The maximum shift of a host atom and maximum gap near the Fermi level of selenium vacancies

Using CP2K and PBE+D3, we calculated the maximum shift of a host atom and maximum gap near the Fermi level for 7 selenium vacancies, and the table shows the results.

```
crystal     crystal structure                                                                              defect  max. shift of a host atom (Å)  max. gap near the Fermi level (eV)
Cd2TeSe                 P-4m2                                                        Se vacancy, cell of 31 atoms                          0.783                                 1.1
Zn3CdSe2S2               P3m1                                Se vacancy (next to 3 Cd and 1 Zn), cell of 31 atoms                          0.561                                 1.5
SnSeS                  P2_1/m                                                        Se vacancy, cell of 23 atoms                          0.458                                 0.4
Te2Se7                     P1                                          Se vacancy (site 5 of 7), cell of 35 atoms                          0.239                                 0.5
Al4Se3S                  P3m1                                          Se vacancy (site 3 of 3), cell of 31 atoms                          0.237                                 0.7
Al4TeSe2S                P3m1                                          Se vacancy (site 1 of 2), cell of 31 atoms                          0.193                                 0.3
Sb2TeSe2                  R3m  Se vacancy (3-fold site), +3% biaxial strain in the (0001) plane, cell of 34 atoms                          0.083                                 0.3
```

- Of all the crystals here, the Se vacancy in Cd2TeSe has the largest maximum shift of a host atom (0.783 Å) and the Se vacancy in Sb2TeSe2 the smallest (0.083 Å).
- The maximum shift of a host atom generally follows the maximum gap near the Fermi level. Crystals with a larger maximum gap near the Fermi level mostly show a larger maximum shift of a host atom, even if not all of them do.
- Not every crystal fits. The Se vacancy in Al4Se3S has a maximum gap near the Fermi level of 0.7 eV and the Se vacancy in SnSeS one of 0.4 eV, so the maximum gap near the Fermi level of the Se vacancy in Al4Se3S is larger. Yet the maximum shift of a host atom of the Se vacancy in Al4Se3S is smaller: 0.237 Å against 0.458 Å.